Below are volume per atom and density of 15 crystals that contain tungsten. None of the values is measured. They were computed in the unnamed code with PBE. Unlike the other columns, the mean atomic mass is taken from the formula.

| crystal | structure | volume per atom (Å³) | mean atomic mass (u) | density (g/cm³) |
|---|---|---|---|---|
| WBi2 | CdI2 type | 28.2 | 200.6 | 11.8 |
| PtW5Te | P4/nmm | 18.2 | 177.4 | 16.2 |
| CdW3 | Cu3Au type | 16.7 | 166.0 | 16.5 |
| CdW2 | CdI2 type | 17.4 | 160.0 | 15.3 |
| Cs2W3Sn | P6/mmm | 53.6 | 156.0 | 4.8 |
| RbW2 | P-3m1 | 25.1 | 151.0 | 10.0 |
| W3Ge2 | Pm-3m | 19.6 | 139.4 | 11.8 |
| W2O | R-3m | 12.9 | 127.9 | 16.5 |
| WSe2 | R-3m | 24.3 | 113.9 | 7.8 |
| HfWSi3 | Pmmn | 16.9 | 89.3 | 8.8 |
| WSi2 | I4/mmm | 13.7 | 80.0 | 9.7 |
| WF2 | rutile | 14.3 | 73.9 | 8.6 |
| ZrWS4 | P4/mmm | 19.0 | 67.2 | 5.9 |
| WSi4 | Amm2 | 15.3 | 59.2 | 6.4 |
| Al6W | Cmcm | 17.1 | 49.4 | 4.8 |

- The density and the mean atomic mass tend to rise together. Crystals with a higher density mostly have a higher mean atomic mass.
- Compare WSi2 with Cs2W3Sn. The density of WSi2 is higher, at 9.7 g/cm³ against 4.8 g/cm³. The mean atomic mass of WSi2 is lower, at 80.0 u against 156.0 u. This breaks the trend.
- Cs2W3Sn is less dense than WSi2. This holds despite its heavier atoms. The volume per atom of Cs2W3Sn is 53.6 Å³. For WSi2 it is 13.7 Å³. Since density is mean atomic mass divided by volume per atom, this explains the result.